Table of minimum direct gaps for crystals that contain titanium

Using the unnamed code at the HSE06 level, the minimum direct gaps were obtained for 14 crystals that contain titanium. They are listed below. The crystal structures had previously been relaxed with PBEsol. The mean atomic mass is not a calculated result. It follows from the formula.

```
crystal                mean atomic mass (u)  minimum direct gap (eV)
TiNiGe (half-Heusler)                  59.7                     1.85
SrTi2SnO6 (P4/mmm)                     39.8                     2.66
TiSnPb2O6 (P2_1/c)                     67.7                     2.68
Ti2SnPb3O9 (P4/mmm)                    65.3                     2.90
BaSrTi2O6 (Fm-3m)                      41.7                     3.32
BaTiO3 (P4mm)                          46.6                     3.69
SrSc2TiO6 (R32)                        32.1                     3.72
ZrHfTi2O8 (C222)                       41.1                     3.78
Ba3ZrTi2O9 (P-3m1)                     49.5                     3.81
Sr2HfTiO6 (P4/mmm)                     49.8                     4.15
HfTiO4 (P2/c)                          48.4                     4.57
ZrHf2TiO8 (Pm)                         52.0                     4.71
Hf3TiO8 (I-42m)                        59.3                     5.27
TiSi3O8 (R3m)                          21.7                     6.21
```

The largest minimum direct gap belongs to TiSi3O8 (6.21 eV) and the smallest to TiNiGe (1.85 eV). The mean atomic mass does not follow the minimum direct gap in any evident way in these data.

A similar minimum direct gap need not mean a similar mean atomic mass: SrTi2SnO6 and TiSnPb2O6 have minimum direct gaps of 2.66 eV and 2.68 eV but mean atomic masses of 39.8 u and 67.7 u. The 3 crystals that contain tin have a mean minimum direct gap of 2.75 eV. The others average 4.10 eV.